Using VASP 6.6.1 with optB86b-vdW, we calculated the volume per atom and density of 12 crystals of two elements. Here are the numbers. Unlike the other columns, the mean atomic mass is simply worked out from the formula.

<table>
<tr><th>crystal</th><th>structure</th><th>mean atomic mass (u)</th><th>volume per atom (Å³)</th><th>density (g/cm³)</th></tr>
<tr><td>InTe</td><td>I4/mcm</td><td>121.2</td><td>31.86</td><td>6.32</td></tr>
<tr><td>SiSe2</td><td>Ibam</td><td>62.0</td><td>27.72</td><td>3.71</td></tr>
<tr><td>HgS</td><td>zinc blende</td><td>116.3</td><td>26.32</td><td>7.34</td></tr>
<tr><td>PdTe2</td><td>CdI2 type</td><td>120.5</td><td>24.65</td><td>8.12</td></tr>
<tr><td>In2Au</td><td>antifluorite</td><td>142.2</td><td>24.36</td><td>9.69</td></tr>
<tr><td>HfS2</td><td>CdI2 type</td><td>80.9</td><td>22.02</td><td>6.10</td></tr>
<tr><td>Au2Pb</td><td>cubic Laves</td><td>200.4</td><td>21.58</td><td>15.42</td></tr>
<tr><td>TaF3</td><td>ReO3 type</td><td>59.5</td><td>17.29</td><td>5.71</td></tr>
<tr><td>ScF3</td><td>ReO3 type</td><td>25.5</td><td>16.54</td><td>2.56</td></tr>
<tr><td>BAs</td><td>zinc blende</td><td>42.9</td><td>13.90</td><td>5.12</td></tr>
<tr><td>TiO</td><td>WC type</td><td>31.9</td><td>9.60</td><td>5.52</td></tr>
<tr><td>BN</td><td>P6_3/mmc</td><td>12.4</td><td>8.82</td><td>2.34</td></tr>
</table>

The mean atomic mass and the density mostly move together here. A crystal with a higher mean atomic mass usually also has a higher density. For SiSe2 against TiO it works the other way: the higher mean atomic mass belongs to SiSe2 (62.0 u against 31.9 u), but the density of SiSe2 is lower (3.71 g/cm³ against 5.52 g/cm³). Why is SiSe2 less dense than TiO when its atoms are heavier? Each atom in SiSe2 has 27.72 Å³ to itself, against 9.60 Å³ in TiO, and that larger volume wins out. Of all the crystals listed, Au2Pb has the highest density at 15.42 g/cm³, while BN has the lowest at 2.34 g/cm³.